Calculations with PET-OMat-S in UPET gave the volume per atom and density shown below for 14 crystals that contain iridium.

| crystal | volume per atom (Å³) | density (g/cm³) |
|---|---|---|
| CoNiIrSi6 (P3m1) | 13.9 | 6.3 |
| Co3IrMo4 (Pmm2) | 13.5 | 11.6 |
| V2CoIrSi8 (R3m) | 14.6 | 5.5 |
| Ti2CoIrSb2 (P-4m2) | 18.4 | 8.9 |
| LaIr3SiGe (P-6m2) | 17.6 | 12.9 |
| Ti2NiIr (Heusler) | 14.4 | 10.0 |
| Ta5NbPtIr (Pmm2) | 17.4 | 16.5 |
| CuPtIr (P3m1) | 14.1 | 17.7 |
| IrSi (P2_13) | 13.6 | 13.4 |
| AlCo2Ir (Immm) | 12.6 | 11.1 |
| PtIrGe2 (Pmc2_1) | 16.4 | 13.5 |
| Ti2Ta2NiIr5 (P4mm) | 15.3 | 16.0 |
| Cu6PtIr (P-6m2) | 12.7 | 12.5 |
| Hf4Ti3IrSi8 (Pm) | 15.9 | 8.3 |

The data give no clear link between the volume per atom and the density. Density is set by the mean atomic mass and the volume per atom: mass (u) / volume (Å³) × 1.6605 = density (g/cm³).

Ti2CoIrSb2 has the largest volume per atom in the table, 18.4 Å³, and AlCo2Ir the smallest, 12.6 Å³. The volume per atom of CoNiIrSi6, 13.9 Å³, is close to that of CuPtIr, 14.1 Å³. Their densities differ clearly: 6.3 g/cm³ against 17.7 g/cm³.